## Computed band gaps of crystals of space group Pmm2

Computed values of the band gaps are given for 10 crystals of space group Pmm2. We used LAK within VASP 6.6.1. The geometries come from an earlier relaxation with rev-vdW-DF2. The mean atomic mass column requires no calculation. The formula alone determines it.

```
crystal    mean atomic mass (u)  band gap (eV)
AlB3N4                    14.43          3.027
ReMoSn2S8                 64.67          0.000
TaSn2BiO6                 72.33          2.041
NbReW2S8                  75.27          0.812
FeCoTeSe                  80.34          0.000
Nb3MoSe8                  83.87          0.000
NbReW2Se8                106.55          0.867
W3MoSe8                  106.60          1.100
WMo3Te8                  124.37          0.880
NbReW2Te8                138.97          0.696
```

The band gap varies without a steady direction in NbReW2S8 0.812 eV, NbReW2Se8 0.867 eV, NbReW2Te8 0.696 eV, where one element goes down its group. The band gap and the mean atomic mass show no clear relation in this table.

Such calculations leave open whether each of these crystals can be made. Some are so far known only on paper.